Here are the work function and density of states near the Fermi level of 11 films that contain nickel, as obtained from LDA calculations with VASP 6.6.1. The crystal structures were relaxed with PBE beforehand, and these calculations use those geometries.

```
crystal	crystal structure	film	work function (eV)	DOS within 0.2 eV of the Fermi level (states/eV per atom)
TiAlNi2(110)	Heusler	6.3 Å	4.43	0.658
LiNi2Sn(110)	Heusler	8.5 Å	4.45	0.558
CoNiSi2(010)	Pmc2_1	17.5 Å	4.48	0.436
Ni2SiGe(010)	Pmc2_1	17.2 Å	4.67	0.447
Ni2B(100)	I4/mcm	7.5 Å	4.71	0.695
NiPdSi2(010)	P2_1/m	6.8 Å	4.88	0.403
NiPdTeSe(11-20)	P3m1	5.9 Å	5.05	0.595
NiAs(10-10)	NiAs type	12.6 Å	5.13	0.642
NiPdB(100)	Pmn2_1	6.1 Å	5.23	0.570
NiB(001)	Cmcm	8.9 Å	5.46	0.319
Ni3Pt(111)	Cu3Au type	4.2 Å	5.58	2.005
```

The work function does not follow the density of states near the Fermi level in any clear way across these crystals. The density of states near the Fermi level ranges from 0.319 states/eV per atom for NiB(001) up to 2.005 states/eV per atom for Ni3Pt(111).